The table that follows gathers 8 point defects in crystals that contain oxygen together with their maximum atomic spin moment and distance to the site's neighbours. The values are not measured but calculated, with rVV10 as implemented in the unnamed code.

| crystal | crystal structure | defect | max. spin moment of an atom (μB) | mean distance to neighbours (Å) |
|---|---|---|---|---|
| MnFeH4O4 | P2/m | Al-doped, cell of 40 atoms | 4.15 | 1.938 |
| FeClO | P2/c | Se-doped, cell of 36 atoms | 3.40 | 2.337 |
| MoO3 | Pnma | 25% Mn | 0.73 | 1.754 |
| CuSiO3 | Pmma | Sn-doped, cell of 30 atoms | 0.66 | 1.980 |
| WMo3O12 | Pm | 4.17% N | 0.52 | 1.821 |
| HgO | Pnma | Cu-doped, cell of 32 atoms | 0.52 | 1.915 |
| CrO3 | Ama2 | Cl-doped, cell of 32 atoms | 0.21 | 2.269 |
| PbO | Pbcm | In-doped, cell of 32 atoms | 0.09 | 2.270 |

I have looked for a pattern linking maximum atomic spin moment and distance to the site's neighbours in these data and found none that is clear. The distance to the site's neighbours ranges from 1.754 Å for MoO3 with 25% Mn to 2.337 Å for Se-doped FeClO.